Crystals of two elements: density and volume per atom

We calculated the density and volume per atom of 7 crystals of two elements. The method was rev-vdW-DF2, and the program was Quantum ESPRESSO. The mean atomic mass is derived from the formula of each crystal. It is not an output of the calculations.

| crystal | structure | density (g/cm³) | mean atomic mass (u) | volume per atom (Å³) |
|---|---|---|---|---|
| B2O3 | R-3c | 2.3 | 13.92 | 10.060 |
| AgF2 | Pbca | 5.7 | 48.62 | 14.097 |
| HfZn2 | cubic Laves | 10.8 | 103.08 | 15.900 |
| Pt3Te4 | R-3m | 10.9 | 156.52 | 23.946 |
| InS | R-3m | 4.5 | 73.44 | 26.937 |
| GaTe | C2/m | 5.4 | 98.66 | 30.389 |
| PbTe | rock salt | 8.0 | 167.40 | 34.705 |

In this table, mean atomic mass and volume per atom mostly rise together. A few crystals may depart from this. The trend does not hold for HfZn2 and InS. HfZn2 has a higher mean atomic mass than InS (103.08 u and 73.44 u). Its volume per atom of 15.900 Å³ is still smaller than the 26.937 Å³ of InS.